**Calculated lattice parameter a, density of states near the Fermi level and Fermi velocity for crystals of the CsCl type that contain tantalum**

The table below lists the lattice parameter a, density of states near the Fermi level and Fermi velocity of 6 crystals of the CsCl type that contain tantalum, all calculated with PBEsol in VASP 6.6.1.

| crystal | a (Å) | DOS within 0.2 eV of the Fermi level (states/eV per atom) | mean Fermi velocity (×10⁵ m/s) |
|---|---|---|---|
| TaMo | 3.196 | 0.59 | 8.008 |
| TaW | 3.210 | 0.68 | 7.137 |
| TaPd | 3.193 | 1.26 | 4.052 |
| TaPt | 3.211 | 1.34 | 4.567 |
| ZrTa | 3.397 | 1.86 | 4.362 |
| TiTa | 3.229 | 1.96 | 3.833 |

Looking at Fermi velocity and density of states near the Fermi level side by side, most crystals with a higher Fermi velocity show a lower density of states near the Fermi level. One exception is TaPt. Its Fermi velocity is higher than that of TaPd (4.567 ×10⁵ m/s against 4.052 ×10⁵ m/s), yet its density of states near the Fermi level is higher (1.34 states/eV per atom against 1.26 states/eV per atom). The highest density of states near the Fermi level in this set belongs to TiTa (1.96 states/eV per atom). The lowest belongs to TaMo (0.59 states/eV per atom).